### Table of crystals that contain cadmium with band gap, effective electron mass and effective hole mass

We calculate band gap, effective electron mass and effective hole mass for 11 crystals that contain cadmium with TASK, running VASP, and list the results below. The structures come from an earlier relaxation with r2SCAN, a different method from the one used here. Mean atomic mass needs no calculation. The formula fixes it.

```
crystal,band gap (eV),electron mass (mₑ),hole mass (mₑ),mean atomic mass (u)
Cd2SiGeAs4 (I-4),1.1,0.08,0.164,78
ZnCdHgTe3 (Imm2),1.1,0.09,0.193,127
ZnCdHgSe3 (Imm2),1.2,0.11,0.260,103
ZnCdHgS3 (Imm2),1.8,0.19,0.401,79
BeCd2Se3 (Cc),2.7,0.19,0.543,78
Zn3Cd3Se2S4 (P3m1),2.7,0.21,0.504,68
AlCdSbS (R3m),1.4,0.22,0.266,73
Cd2SiGeAs2P2 (C2),1.6,0.23,0.251,67
MgCd2Se2S (P3m1),1.4,0.25,0.607,73
TiCdN2 (P3m1),1.3,0.32,0.402,47
MgCdSi2P4 (I-4),2.2,0.38,0.397,40
```

We see a general tendency for a higher mean atomic mass to go with a smaller effective electron mass. ZnCdHgSe3 and Cd2SiGeAs4 do not fit the tendency. With the higher mean atomic mass (103 u against 78 u), ZnCdHgSe3 still has the larger effective electron mass (0.11 mₑ against 0.08 mₑ). The effective electron mass declines steadily down the group: ZnCdHgS3 0.19 mₑ, ZnCdHgSe3 0.11 mₑ, ZnCdHgTe3 0.09 mₑ. Only one element differs between neighbours.